## Maximum atomic spin moment and maximum gap near the Fermi level in phosphorus-doped crystals, calculated values

The maximum atomic spin moment and maximum gap near the Fermi level shown for these 17 phosphorus-doped crystals come from PBEsol calculations run in GPAW 26.7.0.

\begin{tabular}{lrrrr}
\hline
crystal & crystal structure & defect & max. spin moment of an atom (μB) & max. gap near the Fermi level (eV) \\
\hline
Mg2ZnCdS4 & Pm & P-doped, cell of 32 atoms & 0.23 & 1.60 \\
Cs2S3 & Cmc2\_1 & P-doped, cell of 30 atoms & 0.19 & 0.57 \\
TiSiC2 & P3m1 & P-doped, cell of 48 atoms & 0.09 & 0.51 \\
Sr4Se3S & R-3m & P-doped, cell of 32 atoms & 0.24 & 1.55 \\
C & – & P-doped, sheet, cell of 32 atoms & 0.05 & 0.41 \\
SiGeS4 & I-4 & P-doped, cell of 30 atoms & 0.28 & 1.09 \\
Na2MgSe2 & Ibam & P-doped, cell of 30 atoms & 0.24 & 1.44 \\
HfSiSn2O8 & Cmmm & P-doped, cell of 24 atoms & 0.31 & 0.56 \\
GeO2 & P4\_2/mnm & P-doped, cell of 24 atoms & 0.33 & 0.46 \\
SiO2 & P4\_2/mnm & P-doped, cell of 24 atoms & 0.34 & 1.27 \\
Ge2N2O & Cmc2\_1 & P-doped, cell of 30 atoms & 0.30 & 1.15 \\
Na3SbSe4 & I-43m & P-doped, cell of 32 atoms & 0.23 & 0.44 \\
MgZnO2 & C2/m & P-doped, cell of 32 atoms & 0.17 & 1.49 \\
ZrHfGe2O8 & I-4 & P-doped, cell of 24 atoms & 0.13 & 1.09 \\
Al2O3 & R-3c & P-doped, cell of 40 atoms & 0.28 & 2.70 \\
BaS & rock salt & P-doped, cell of 32 atoms & 0.24 & 1.32 \\
Al2TeSe & – & P-doped, sheet, cell of 36 atoms & 0.15 & 1.27 \\
\hline
\end{tabular}

The maximum gap near the Fermi level does not follow the maximum atomic spin moment in any clear way here. The maximum gap near the Fermi level ranges from 0.41 eV for P-doped C to 2.70 eV for P-doped Al2O3.